### A table of computed maximum atomic spin moment and density for crystals of two elements

We calculated the maximum atomic spin moment and density of 9 crystals of two elements with PBEsol. The runs were done in SIESTA. The table below collects the results.

```
crystal	structure	max. spin moment of an atom (μB)	density (g/cm³)
MnO2	Fd-3m	2.76	4.50
TiCu	CsCl type	0.66	6.61
Co3N	P6_322	0.88	8.48
Fe5Co3	Im-3m	2.67	8.55
FeNi3	Pmmm	2.72	9.07
CoAg	WC type	1.74	10.00
MnAu	CsCl type	4.00	13.22
NiAu	WC type	0.40	14.97
MnAu2	I4/mmm	3.85	15.36
```

MnAu2 has the highest density in the table, at 15.36 g/cm³. MnO2 has the lowest, at 4.50 g/cm³. We find no clear trend between the density and the maximum atomic spin moment. The mean density is 14.52 g/cm³ over the 3 crystals that contain gold. It is 7.87 g/cm³ over the remaining crystals. Co3N and Fe5Co3 have nearly the same density, at 8.48 g/cm³ and 8.55 g/cm³. Their maximum atomic spin moments differ clearly, at 0.88 μB and 2.67 μB.